**Calculated density of states near the Fermi level, shear modulus and maximum zone-centre phonon frequency without LO shift of crystals that contain molybdenum**

For 6 crystals that contain molybdenum we calculated the density of states near the Fermi level, shear modulus and maximum zone-centre phonon frequency without LO shift with LDA, using CP2K 2026.2. The results are collected in the table below.

| crystal | structure | DOS within 0.2 eV of the Fermi level (states/eV per atom) | shear modulus (GPa) | max. phonon at Γ, no LO shift (cm⁻¹) |
|---|---|---|---|---|
| MoSnTe4 | P2/m | 0.62 | 23 | 209.23 |
| MoSnSe4 | P2/m | 0.53 | 28 | 252.71 |
| MoSiGe | I4mm | 0.12 | 173 | 366.96 |
| TiMoS4 | Cm | 0.58 | 37 | 412.86 |
| ZrMoN2 | P-6m2 | 0.58 | 143 | 570.43 |
| MoGeO4 | Cmmm | 0.43 | 125 | 801.43 |

MoSiGe shows the highest shear modulus (173 GPa) and MoSnTe4 the lowest (23 GPa). The shear modulus broadly decreases as the density of states near the Fermi level increases across the table. ZrMoN2 and MoSnSe4 depart from this pattern: with 0.58 states/eV per atom against 0.53 states/eV per atom, ZrMoN2 has the higher density of states near the Fermi level, yet its shear modulus of 143 GPa is higher than the 28 GPa found for MoSnSe4.